Using UPET with PET-OMat-S, we obtained the volume per atom, Debye temperature, Poisson's ratio and shear modulus of 13 crystals of space group Pmc2_1, listed below.

```
crystal   volume per atom (Å³)  elastic Debye temperature (K)  Poisson's ratio  shear modulus (GPa)
TiAl2Ni                   14.4                          361.0           0.3801                   32
TiIrSi2                   14.4                          343.9           0.3603                   53
HfVO4                     18.6                          296.7           0.3598                   24
ZrPdGe2                   18.1                          281.9           0.3465                   38
ZrPdSi2                   16.5                          355.1           0.3401                   47
Ta2SiGe                   16.1                          313.9           0.3394                   67
MgZnSe2                   25.3                          252.8           0.3209                   20
LiMnSnO4                  11.7                          460.9           0.2887                   49
V2SiGe                    13.9                          497.3           0.2874                   78
CoIrSi2                   13.0                          452.7           0.2852                  101
FeCoNi                    11.1                          408.6           0.2793                   65
NiRuSi2                   12.9                          542.3           0.2728                  102
VCo2WSi2                  12.3                          529.0           0.2719                  125
```

As a general tendency, the shear modulus is lower in crystals whose Poisson's ratio is higher. TiIrSi2 and MgZnSe2 go against this trend: TiIrSi2 has the higher Poisson's ratio of the two (0.3603 against 0.3209), yet its shear modulus is higher (53 GPa against 20 GPa).

The 3 crystals that contain cobalt have a mean Poisson's ratio of 0.2788, compared with 0.3296 for the rest. With almost equal Poisson's ratios of 0.2887 and 0.2852, LiMnSnO4 and CoIrSi2 still differ clearly in shear modulus: 49 GPa against 101 GPa.